## Calculated ionisation energy, band gap and electron affinity of single layers

For 11 single layers, the ionisation energy, band gap and electron affinity were calculated with LDA, using GPAW 26.7.0. The table collects the results. Before these calculations, all structures were relaxed with a different method, r2SCAN+D3(BJ).

| crystal | ionisation energy (eV) | band gap (eV) | electron affinity (eV) |
|---|---|---|---|
| ZrPbBr6 | 7.156 | 2.65 | 4.508 |
| ZnCdH4O4 | 4.293 | 2.19 | 2.099 |
| HfSnS4 | 6.726 | 0.21 | 6.514 |
| WS3 | 6.014 | 1.22 | 4.798 |
| ZrSn3S8 | 6.781 | 0.62 | 6.162 |
| As2S3 | 6.079 | 2.14 | 3.939 |
| Bi2S3 | 6.568 | 0.96 | 5.612 |
| ZrHf2Se4S2 | 5.964 | 0.66 | 5.306 |
| HfS3 | 6.059 | 0.91 | 5.145 |
| HfSn2S6 | 6.733 | 0.84 | 5.891 |
| As | 4.887 | 0.76 | 4.130 |

Crystals with a larger electron affinity mostly have a smaller band gap. Bi2S3 and As go against the tendency. With 5.612 eV against 4.130 eV, the electron affinity of Bi2S3 is larger, while its band gap, 0.96 eV, is larger than that of As, 0.76 eV.